## Crystals of space group Im-3m that contain tungsten: Poisson's ratio and shear modulus

Calculated values of Poisson's ratio and shear modulus are tabulated for 6 crystals of space group Im-3m that contain tungsten. The method is PBEsol and the unnamed program.

```
crystal	Poisson's ratio	shear modulus (GPa)
V3W5	0.329	107.97
TaW7	0.288	152.97
Ti3W5	0.374	64.39
Ta3W5	0.326	109.98
Nb3W5	0.315	112.96
K3W4O12	0.252	135.39
```

At 152.97 GPa, the shear modulus of TaW7 is the highest in the table. That of Ti3W5, 64.39 GPa, is the lowest. Crystals with a higher shear modulus mostly have a lower Poisson's ratio. The tendency does not hold for TaW7 and K3W4O12. Although TaW7 has the higher shear modulus of the two (152.97 GPa, 135.39 GPa), its Poisson's ratio of 0.288 is higher than the 0.252 of K3W4O12.